For 16 crystals that contain iron, the table gives the degree of spin polarisation near the Fermi level and Fermi velocity. These are calculated values, obtained with WC in FLEUR. The crystal structures used here had been relaxed beforehand with r2SCAN. Unlike the other columns, the mean atomic mass needs no calculation of this kind, since the formula alone fixes it.

```
crystal    structure  degree of spin polarisation (%)  mean atomic mass (u)  mean Fermi velocity (×10⁵ m/s)
FeCo2Pd       I4/mmm                            70.59                  70.0                           3.134
FeNi       CsCl type                            81.24                  57.3                           2.425
FePt       CsCl type                            81.01                 125.5                           3.065
FePd       CsCl type                            84.46                  81.1                           2.776
FeB             Cmcm                            45.21                  33.3                           3.010
GaFe2Pt        F-43m                            12.02                  94.1                           4.246
FeNi          P4/mmm                            42.30                  57.3                           4.429
Mn2FeCo       P4/mmm                            81.34                  56.2                           2.271
Fe2Ni      CdI2 type                            58.85                  56.8                           2.860
Fe2PtSi        F-43m                            41.62                  83.7                           3.769
FeTe       NiAs type                            44.56                  91.7                           2.737
Fe2PtPb        F-43m                            16.01                 128.5                           4.415
MnFe       CsCl type                            49.29                  55.4                           2.936
Fe3Pt     Cu3Au type                            55.96                  90.7                           3.002
FeNiPdPt        P2/m                            63.01                 104.0                           3.032
Fe2PtSn        F-43m                            31.35                 106.4                           4.510
```

In most of the table, the Fermi velocity falls as the degree of spin polarisation near the Fermi level rises, so that a higher degree of spin polarisation near the Fermi level tends to come with a lower Fermi velocity. FePt and FeTe go against this. Although FePt has the higher degree of spin polarisation near the Fermi level of the two (81.01 % and 44.56 %), its Fermi velocity of 3.065 ×10⁵ m/s is higher than the 2.737 ×10⁵ m/s of FeTe. Of all the crystals in the table, FePd has the highest degree of spin polarisation near the Fermi level, 84.46 %, and GaFe2Pt the lowest, 12.02 %. The series FeNi (CsCl type) 81.24 %, FePd 84.46 %, FePt 81.01 % differs in one element only, taken from successive rows of one group. The degree of spin polarisation near the Fermi level shows no steady trend along it.